All entries in the table come from HSE06 calculations in the unnamed plane-wave code and give the shear modulus, bulk modulus and elastic constant C11 of 16 crystals that contain aluminium.

<table>
<tr><th>crystal</th><th>structure</th><th>shear modulus (GPa)</th><th>bulk modulus (GPa)</th><th>C11 (GPa)</th></tr>
<tr><td>Al4GaIr5</td><td>P4/mmm</td><td>125.1</td><td>256.05</td><td>412</td></tr>
<tr><td>AlN</td><td>zinc blende</td><td>130.1</td><td>212.01</td><td>307</td></tr>
<tr><td>Al4Co2RhRu</td><td>I4/mmm</td><td>142.2</td><td>210.70</td><td>397</td></tr>
<tr><td>Cr2Al</td><td>I4/mmm</td><td>134.8</td><td>206.08</td><td>419</td></tr>
<tr><td>Ta2Al3Co</td><td>R-3m</td><td>112.2</td><td>188.50</td><td>318</td></tr>
<tr><td>Al3Ni2Ru</td><td>P4/mmm</td><td>110.1</td><td>185.53</td><td>307</td></tr>
<tr><td>TiAlWC</td><td>P-3m1</td><td>136.5</td><td>181.21</td><td>339</td></tr>
<tr><td>AlPd</td><td>CsCl type</td><td>58.9</td><td>166.27</td><td>212</td></tr>
<tr><td>YAlCO</td><td>P6_3mc</td><td>110.0</td><td>165.01</td><td>310</td></tr>
<tr><td>Al2NiAg</td><td>Heusler</td><td>44.0</td><td>136.08</td><td>163</td></tr>
<tr><td>AlCu2</td><td>I4/mmm</td><td>44.3</td><td>126.57</td><td>143</td></tr>
<tr><td>TiAlCu2</td><td>P4/mmm</td><td>78.3</td><td>125.23</td><td>218</td></tr>
<tr><td>TiAl5Co</td><td>P4/mmm</td><td>80.0</td><td>124.65</td><td>255</td></tr>
<tr><td>AlAgS2</td><td>P3m1</td><td>34.3</td><td>82.01</td><td>132</td></tr>
<tr><td>Al2GaSbAs2</td><td>P3m1</td><td>39.9</td><td>65.67</td><td>124</td></tr>
<tr><td>ZnAl2Te4</td><td>P-42m</td><td>22.3</td><td>36.50</td><td>57</td></tr>
</table>

ZnAl2Te4 sits at the bottom of the bulk modulus range with 36.50 GPa, and Al4GaIr5 at the top with 256.05 GPa. A higher bulk modulus mostly goes with a higher shear modulus, though not in every case. Exceptions exist. One is Al4GaIr5, whose bulk modulus of 256.05 GPa is higher than the 181.21 GPa of TiAlWC, while its shear modulus of 125.1 GPa is lower than the 136.5 GPa of TiAlWC. The bulk modulus of AlPd (166.27 GPa) is close to that of YAlCO (165.01 GPa), yet their shear modulus values differ clearly (58.9 GPa and 110.0 GPa).